The data set covers 12 crystals of space group Pm-3m. For each of them the table gives the bulk modulus, mean nearest-neighbour distance and density of states near the Fermi level, calculated with r2SCAN in the unnamed plane-wave code.

| crystal | bulk modulus (GPa) | mean nearest-neighbour distance (Å) | DOS within 0.2 eV of the Fermi level (states/eV per atom) |
|---|---|---|---|
| HfTa3C4 | 316.9 | 2.25 | 0.27 |
| Zr3TaC4 | 257.3 | 2.32 | 0.19 |
| Sc3HfN4 | 234.4 | 2.25 | 0.14 |
| NbSi3N4 | 199.6 | 2.16 | 0.41 |
| ZrIn3N4 | 185.2 | 2.34 | 0.27 |
| Ti3CdC | 155.3 | 2.29 | 0.66 |
| SbO | 116.2 | 2.32 | 0.21 |
| Se | 76.2 | 2.82 | 0.48 |
| Mg3InC | 67.1 | 2.42 | 0.30 |
| Ca3SiN | 62.2 | 2.59 | 0.73 |
| Te | 53.5 | 3.19 | 0.54 |
| La3YN | 52.8 | 2.84 | 0.97 |

In this table Te reaches the largest mean nearest-neighbour distance, 3.19 Å, while NbSi3N4 has the smallest mean nearest-neighbour distance, 2.16 Å. I see a tendency for crystals with a higher bulk modulus to have a smaller mean nearest-neighbour distance, with some exceptions. Zr3TaC4 has a higher bulk modulus than NbSi3N4 (257.3 GPa against 199.6 GPa), yet its mean nearest-neighbour distance is larger (2.32 Å against 2.16 Å).